# Computed elastic constant C12, mean nearest-neighbour distance and longitudinal speed of sound in crystals that contain selenium

For this exercise I calculated the elastic constant C12, mean nearest-neighbour distance and longitudinal speed of sound of 7 crystals that contain selenium with PET-OMat-S+D3(BJ), running UPET 0.3.1, and collected the results in the table below. The mean atomic mass column is taken from the formula, not from the calculations.

| crystal | structure | C12 (GPa) | mean nearest-neighbour distance (Å) | longitudinal speed of sound (km/s) | mean atomic mass (u) |
|---|---|---|---|---|---|
| BaSe | rock salt | 12 | 3.3043 | 3.7 | 108.15 |
| Cd5TeSe4 | I-4m2 | 30 | 2.6734 | 3.4 | 100.55 |
| Cd3TeSeS | P3m1 | 40 | 2.6418 | 3.5 | 95.98 |
| MgZn3Hg2Se6 | P31m | 42 | 2.4994 | 3.6 | 91.29 |
| Zn4Te3Se | P3m1 | 41 | 2.5663 | 3.8 | 90.41 |
| Zn2TeSe | R3m | 37 | 2.4995 | 3.9 | 84.33 |
| Cd6SeS5 | P-62m | 61 | 2.7084 | 3.9 | 76.14 |

A higher longitudinal speed of sound tends to come with a lower mean atomic mass here, although the pattern is not strict. Not every pair fits. The mean atomic mass of BaSe is higher than that of Cd3TeSeS (108.15 u against 95.98 u), although the longitudinal speed of sound of BaSe is higher (3.7 km/s against 3.5 km/s).